Calculated work function, mean nearest-neighbour distance, density of states near the Fermi level and surface energy for films that contain tantalum

Using PBEsol in GPAW, we calculated the work function, mean nearest-neighbour distance, density of states near the Fermi level and surface energy of 9 films that contain tantalum, which the table below summarizes.

```
crystal,crystal structure,film,work function (eV),mean nearest-neighbour distance (Å),DOS within 0.2 eV of the Fermi level (states/eV per atom),surface energy (J/m²)
TiTa2VC4(010),C2/m,4.6 Å,4.123,2.087,0.6,3.80
Ta2NbN3(10-10),P-62m,9.0 Å,4.696,2.029,0.5,3.58
Ta2GaC(10-10),P6_3/mmc,10.7 Å,4.283,2.291,0.5,3.13
TaWC2(010),C2/m,6.2 Å,4.457,2.084,0.5,3.08
TaAgW3(010),Cm,6.8 Å,4.869,2.665,0.9,2.78
TaB2(11-20),P6/mmm,6.2 Å,4.880,1.974,0.2,2.72
HfTa2Si4Ge2(001),C222,20.1 Å,4.324,2.604,0.4,2.70
TaSiC2(11-20),P6_3mc,4.8 Å,4.263,1.879,0.3,2.01
TaSi2C3(11-20),P3m1,5.6 Å,4.362,1.766,0.4,0.81
```

The density of states near the Fermi level spans from 0.2 states/eV per atom for TaB2(11-20) to 0.9 states/eV per atom for TaAgW3(010). Crystals with a higher surface energy tend to have a higher density of states near the Fermi level as well. The trend does not hold for Ta2NbN3(10-10) and TaAgW3(010). Although the surface energy of Ta2NbN3(10-10) is higher (3.58 J/m² compared with 2.78 J/m²), its density of states near the Fermi level is lower, at 0.5 states/eV per atom against 0.9 states/eV per atom.